We calculated the maximum atomic spin moments of 7 crystals that contain strontium with BLYP, using SIESTA. The results are listed below. Structure relaxation was done separately, with PBE, before these runs. The column for mean atomic mass comes from the formula, not from the calculations.

| crystal | structure | max. spin moment of an atom (μB) | mean atomic mass (u) |
|---|---|---|---|
| SrHfTi2O6 | R32 | 0.6 | 46 |
| SrVZnO4 | I4mm | 0.7 | 38 |
| SrCaVO4 | I4mm | 0.8 | 35 |
| SrMgVO4 | I4mm | 0.8 | 32 |
| Sr2RuSnO6 | I4/m | 1.4 | 49 |
| SrCr2As2 | I4/mmm | 2.5 | 68 |
| SrMn2As2 | P-3m1 | 3.9 | 69 |

- The maximum atomic spin moment ranges from 0.6 μB for SrHfTi2O6 to 3.9 μB for SrMn2As2.
- There is a tendency for the maximum atomic spin moment to be larger when the mean atomic mass is higher.
- SrHfTi2O6 and SrMgVO4 run counter to this tendency. The mean atomic mass of SrHfTi2O6 (46 u) exceeds that of SrMgVO4 (32 u), whereas the maximum atomic spin moment of SrHfTi2O6 (0.6 μB) is smaller than that of SrMgVO4 (0.8 μB).
- SrCr2As2 and SrMn2As2 have nearly the same mean atomic mass, 68 u and 69 u, but clearly different maximum atomic spin moments: 2.5 μB and 3.9 μB.
- The 3 crystals that contain vanadium have a mean maximum atomic spin moment of 0.8 μB, the others a mean of 2.1 μB.